Calculated density and mean nearest-neighbour distance for crystals that contain indium

For this exercise we calculated the density and mean nearest-neighbour distance of 17 crystals that contain indium with PET-OMat-S, using UPET, and collected the results in the table. Unlike the other values, the mean atomic mass needs no calculation beyond the formula.

```
crystal     structure  density (g/cm³)  mean atomic mass (u)  mean nearest-neighbour distance (Å)
In2Cu2TeS3         C2              5.1                  72.6                                2.411
Ga2InAsN2        P3m1              5.9                  59.5                                2.066
V2InC        P6_3/mmc              7.0                  57.2                                2.262
InAu4Sn            R3             13.7                 170.2                                2.852
GaInAsP            P1              4.8                  72.6                                2.478
Al5In3N8           Cm              4.9                  37.0                                1.949
Lu3InN          Pm-3m             10.6                 130.7                                2.535
AlGaIn2P4          Pm              4.0                  56.3                                2.426
LiIn2AgTe4        I-4              5.1                 106.9                                2.800
Al3In2N5          R3m              5.0                  38.1                                1.946
LuZnInNi        F-43m              9.8                 103.5                                2.839
In4Au3Sn         P4mm             10.4                 146.1                                3.065
InAlSb2        P4/mmm              6.0                  96.3                                2.981
TbInCu          P-62m              8.8                 112.4                                2.850
AlIn7Sb2P6         Pm              4.7                  78.8                                2.565
Cs2InAgCl6      Fm-3m              3.8                  70.1                                2.829
LiInTe2          P3m1              5.1                  94.2                                2.837
```

The density is highest for InAu4Sn, at 13.7 g/cm³, and lowest for Cs2InAgCl6, at 3.8 g/cm³. In most cases, the crystal with the higher mean atomic mass also has the higher density. A counterexample is found in AlIn7Sb2P6 and V2InC: 78.8 u against 57.2 u in mean atomic mass, so AlIn7Sb2P6 has the higher mean atomic mass, but 4.7 g/cm³ against 7.0 g/cm³ in density, so its density is lower. Why is AlIn7Sb2P6 less dense than V2InC when its atoms are heavier? Density is the mean atomic mass divided by the volume per atom, and the volume per atom of AlIn7Sb2P6, 27.96 Å³, is well above the 13.49 Å³ of V2InC. That is the full explanation. Cs2InAgCl6 and Al5In3N8 likewise do not follow the pattern, because Cs2InAgCl6 combines the higher mean atomic mass (70.1 u versus 37.0 u) with a density that is lower (3.8 g/cm³ versus 4.9 g/cm³). The lower density of Cs2InAgCl6 comes from how much space its atoms occupy. Its volume per atom is 30.30 Å³, compared with 12.48 Å³ for Al5In3N8, and this outweighs its heavier atoms. Because density is mean atomic mass over volume per atom, nothing more is needed to explain the result. Among the crystals that contain phosphorus, 3 in number, the density averages 4.5 g/cm³. The other crystals average 7.2 g/cm³.